Screening crystals of space group Pnma by formation energy, maximum zone-centre phonon frequency without LO shift and Poisson's ratio

The formation energy, maximum zone-centre phonon frequency without LO shift and Poisson's ratio shown below for 8 crystals of space group Pnma were calculated with PET-OMat-S+D3(BJ), with every run done in UPET.

```
crystal   formation energy (eV/atom)  max. phonon at Γ, no LO shift (cm⁻¹)  Poisson's ratio
ScSbSe3                      -0.9613                                254.05           0.2770
LaScSe3                      -1.9236                                269.82           0.2974
Cs3LiGe4                     -0.2784                                435.38           0.3088
Na3LiGe4                     -0.2173                                488.03           0.3129
SbAsSe3                      -0.1780                                238.33           0.3186
LaYSe3                       -1.9871                                211.09           0.3205
KBaI3                        -1.9270                                124.57           0.3353
Sb2Te3                       -0.0909                                166.87           0.3411
```

Crystals with a higher maximum zone-centre phonon frequency without LO shift tend to have a lower Poisson's ratio, though not without exceptions. The rule does not hold for every pair. Although Na3LiGe4 has the higher maximum zone-centre phonon frequency without LO shift (488.03 cm⁻¹, compared with 254.05 cm⁻¹ for ScSbSe3), its Poisson's ratio of 0.3129 is higher than the 0.2770 of ScSbSe3. Na3LiGe4 has the highest maximum zone-centre phonon frequency without LO shift in the set, at 488.03 cm⁻¹, while the lowest maximum zone-centre phonon frequency without LO shift belongs to KBaI3, at 124.57 cm⁻¹.